Crystals that contain lanthanum: density and density of states near the Fermi level

This table contains 12 crystals that contain lanthanum. Their density and density of states near the Fermi level were computed with optB88-vdW in VASP. The mean atomic mass is not a result of the calculations but follows from the chemical formula.

| crystal | density (g/cm³) | mean atomic mass (u) | DOS within 0.2 eV of the Fermi level (states/eV per atom) |
|---|---|---|---|
| LaTiO3 (cubic perovskite) | 6.343 | 47.0 | 0.43 |
| LaMg3 (Fm-3m) | 3.374 | 53.0 | 0.52 |
| LaB2 (P6/mmm) | 6.446 | 53.5 | 0.59 |
| LaCo2B2 (I4/mmm) | 6.979 | 55.7 | 0.44 |
| LaY4Mg5 (P4/mmm) | 3.712 | 61.6 | 1.22 |
| LaRhSi3 (I4mm) | 5.901 | 65.2 | 0.36 |
| LaMo2B2 (I4/mmm) | 7.410 | 70.5 | 0.29 |
| LaRu2Si2 (I4/mmm) | 7.327 | 79.4 | 0.44 |
| LaAu2B2 (I4/mmm) | 11.293 | 110.9 | 0.30 |
| LaRhSn3 (I4mm) | 7.791 | 119.6 | 0.38 |
| LaSb (rock salt) | 6.187 | 130.3 | 0.12 |
| LaBi (rock salt) | 7.895 | 173.9 | 0.12 |

A higher mean atomic mass is in general accompanied by a lower density of states near the Fermi level. The tendency is not followed by LaY4Mg5 and LaTiO3. Although the mean atomic mass of LaY4Mg5 is higher (61.6 u against 47.0 u), its density of states near the Fermi level is higher than that of LaTiO3 (1.22 states/eV per atom against 0.43 states/eV per atom).